### Tabulated maximum atomic spin moment and density of states near the Fermi level for crystals of space group Pm-3m

For 8 crystals of space group Pm-3m, the maximum atomic spin moment and density of states near the Fermi level were calculated with r2SCAN in VASP 6.6.1, and the results are collected in the following table. All calculations were performed on structures that had been relaxed with PBE beforehand.

```
crystal	max. spin moment of an atom (μB)	DOS within 0.2 eV of the Fermi level (states/eV per atom)
Mn3GaP	3.758	0.31
Mn3ZnN	3.210	0.47
ZnCo3N	1.263	0.52
Mn3GaC	2.970	0.58
ZnFe3N	2.463	0.67
ZnFe3C	2.410	0.77
Co4N	2.091	0.98
Ni4N	0.822	1.41
```

Among the crystals listed, Mn3GaP has the largest maximum atomic spin moment, at 3.758 μB, whereas the smallest maximum atomic spin moment, 0.822 μB, belongs to Ni4N. In general, a larger maximum atomic spin moment is accompanied by a lower density of states near the Fermi level, although the relation is not strict.

Comparison of ZnFe3N with ZnCo3N shows a departure from this pattern. The maximum atomic spin moment of ZnFe3N is larger (2.463 μB compared with 1.263 μB), whereas its density of states near the Fermi level is higher (0.67 states/eV per atom compared with 0.52 states/eV per atom). When the 3 crystals that contain manganese are taken separately, their maximum atomic spin moments average 3.313 μB. The other crystals average 1.810 μB.